## Calculated bulk modulus, elastic constant C44, volume per atom and minimum optical phonon frequency for crystals that contain calcium

The table below lists the bulk modulus, elastic constant C44, volume per atom and minimum optical phonon frequency of 6 crystals that contain calcium, as calculated with MACE-MPA-0 in MACE.

| crystal | structure | bulk modulus (GPa) | C44 (GPa) | volume per atom (Å³) | min. optical phonon at Γ (cm⁻¹) |
|---|---|---|---|---|---|
| CaZn3O4 | P3m1 | 105.6 | 12.49 | 13.766 | 50.33 |
| CaEuTi2O6 | P4/mmm | 180.1 | 97.03 | 12.026 | -100.98 |
| CaCd2SbP | P3m1 | 42.4 | 20.51 | 26.243 | 60.26 |
| CaNbO3 | cubic perovskite | 191.5 | 38.05 | 13.170 | -137.76 |
| Ca2TiGeO6 | R3 | 135.1 | 50.47 | 12.235 | 163.73 |
| Ca3SiO | Pm-3m | 56.3 | 43.28 | 21.659 | 102.75 |

The largest volume per atom is found for CaCd2SbP and the smallest for CaEuTi2O6. On the whole, the crystals with the higher bulk modulus are those with the smaller volume per atom. Compare CaNbO3 with CaEuTi2O6. The bulk modulus is higher for CaNbO3 (191.5 GPa, against 180.1 GPa), while the volume per atom of CaNbO3 is larger (13.170 Å³, against 12.026 Å³). Where the table gives a negative phonon frequency, the frequency is in fact imaginary, and the structure as given is therefore not stable.